Density of states near the Fermi level and Fermi velocity of crystals that contain vanadium

The table lists the density of states near the Fermi level and Fermi velocity of 11 crystals that contain vanadium, calculated with AM05 in Quantum ESPRESSO. The crystal structures had been relaxed beforehand with a different method, PBEsol. The mean atomic mass follows from the formula alone and does not come from the calculations.

| crystal | structure | DOS within 0.2 eV of the Fermi level (states/eV per atom) | mean atomic mass (u) | mean Fermi velocity (×10⁵ m/s) |
|---|---|---|---|---|
| V2TeSe | P-6m2 | 0.8 | 77.1 | 1.798 |
| VFeC | P3m1 | 1.0 | 39.6 | 2.231 |
| TiVCN | P4/mmm | 0.5 | 31.2 | 4.993 |
| TaVC2 | P4/mmm | 0.5 | 64.0 | 5.338 |
| VCo2Si | Heusler | 1.1 | 49.2 | 1.881 |
| V2SeS | P-6m2 | 0.9 | 53.2 | 3.104 |
| NbVC2 | P4/mmm | 0.5 | 42.0 | 5.212 |
| V2PSe | P-6m2 | 0.7 | 53.0 | 3.040 |
| TiVCN | P3m1 | 0.9 | 31.2 | 2.065 |
| ZrVC2 | P4/mmm | 0.5 | 41.5 | 4.154 |
| TiVC2 | P4/mmm | 0.4 | 30.7 | 4.514 |

Of all crystals listed, TaVC2 has the highest Fermi velocity (5.338 ×10⁵ m/s), while V2TeSe has the lowest Fermi velocity (1.798 ×10⁵ m/s). The density of states near the Fermi level mostly decreases as the Fermi velocity increases, so a higher Fermi velocity usually means a lower density of states near the Fermi level.

A departure from this pattern appears for VFeC and V2TeSe. The Fermi velocity is higher for VFeC (2.231 ×10⁵ m/s) than for V2TeSe (1.798 ×10⁵ m/s), yet the density of states near the Fermi level is higher for VFeC (1.0 states/eV per atom) than for V2TeSe (0.8 states/eV per atom). The comparison of TaVC2 with TiVC2 also departs from the tendency. The Fermi velocity is 5.338 ×10⁵ m/s for TaVC2 and 4.514 ×10⁵ m/s for TiVC2, so it is higher for TaVC2. The density of states near the Fermi level of TaVC2, 0.5 states/eV per atom, is nonetheless higher than the 0.4 states/eV per atom obtained for TiVC2. For the 7 crystals that contain carbon, the mean Fermi velocity is 4.072 ×10⁵ m/s. The remaining crystals average 2.456 ×10⁵ m/s.